Point defects in crystals that contain silicon: distance to the site's neighbours and change in volume per atom

This table covers 17 point defects in crystals that contain silicon. For each crystal it gives the distance to the site's neighbours and change in volume per atom. The values come from calculations with MACE-MPA-0+D3(BJ) in MACE.

```
crystal      crystal structure                                                             defect  mean distance to neighbours (Å)  change in volume (%)
HfSiO4                   I-4m2  Al-doped, +1% biaxial strain in the (001) plane, cell of 24 atoms                             1.76                  2.79
SiGe2Sn3N8                  Pm                                                            6.25% C                             1.82                 -0.32
Al2SiO5                    P-1                                         Pb-doped, cell of 32 atoms                             2.18                  6.38
Mg2SiSnO6                   R3                                         Fe-doped, cell of 40 atoms                             1.98                  2.12
Si2GeC                   I-42d                                         As-doped, cell of 32 atoms                             2.39                  0.01
Si6GeC5                     R3                                         As-doped, cell of 48 atoms                             2.26                 -0.14
Si2SnN4                     Cc                                          C-doped, cell of 28 atoms                             1.82                  0.80
CdCuAgSiTe4                I-4                                         Ga-doped, cell of 40 atoms                             2.73                 -0.95
In4SiGe3O14               R-3m                                         Ga-doped, cell of 44 atoms                             1.99                  0.83
MgAl2SiO6                P-3m1                                         Au-doped, cell of 40 atoms                             2.17                  1.04
MgSiO3                    Cmcm                                         In-doped, cell of 60 atoms                             2.09                  3.43
Co8Si7Ge                    R3                                         Fe-doped, cell of 32 atoms                             2.51                 -0.15
ZrSiO4                I4_1/amd                                          C-doped, cell of 36 atoms                             1.78                  0.77
Co2SiGe                   P2_1                                                             25% Sb                             2.68                  4.95
IrSi                     P2_13                                         Pd-doped, cell of 32 atoms                             2.70                  0.26
Si4SnC5                    R3m                                         As-doped, cell of 30 atoms                             2.26                  5.09
SiC                     P6_3mc                                                           16.7% Ga                             1.99                  3.08
```

Sort the crystals by change in volume per atom. The distance to the site's neighbours then follows no clear trend.